## Computed formation energies of crystals of three elements

This table holds calculated formation energies for 13 crystals of three elements. The calculations used RPA@r2SCAN and were run in VASP. I took the structures from an earlier relaxation with r2SCAN. The mean atomic mass in the table is not a result of the calculations. It follows from the formula of each crystal.

```
crystal   structure  formation energy (eV/atom)  mean atomic mass (u)
AgBO2         I-42d                       −1.57                 37.67
CuPdO2         R-3m                       −0.43                 50.49
TaSi3Ge4      P-43m                        0.43                 69.47
Al2CO         P-4m2                       −1.50                 20.49
In2BiSb       P-4m2                       −0.07                140.09
AlSbO3          R3m                       −2.30                 39.35
ZnSiO3          R3c                       −2.35                 28.29
Al2PtIr     Heusler                       −0.89                110.32
NbGaO4         C2/m                       −2.50                 37.77
CaHfN2         R-3m                       −1.70                 61.65
AgAuO2         R-3m                        0.21                 84.21
NbMoB4       P6/mmm                       −0.50                 38.68
NbVMo2        F-43m                       −0.08                 83.94
```

- Where the mean atomic mass is higher, the formation energy is mostly higher too.
- Against this trend, AlSbO3 has a formation energy of −2.30 eV/atom, which is lower than the −1.50 eV/atom of Al2CO, although its mean atomic mass of 39.35 u is higher than the 20.49 u of Al2CO.
- For the crystals that contain oxygen, 7 in all, the mean formation energy comes to −1.49 eV/atom, against −0.47 eV/atom for the remaining ones.
- In this set, TaSi3Ge4 has the highest formation energy and NbGaO4 the lowest formation energy, with values of 0.43 eV/atom and −2.50 eV/atom.
- A pair with almost equal mean atomic mass is AlSbO3 and NbMoB4, at 39.35 u and 38.68 u. Their formation energy differs clearly, at −2.30 eV/atom and −0.50 eV/atom.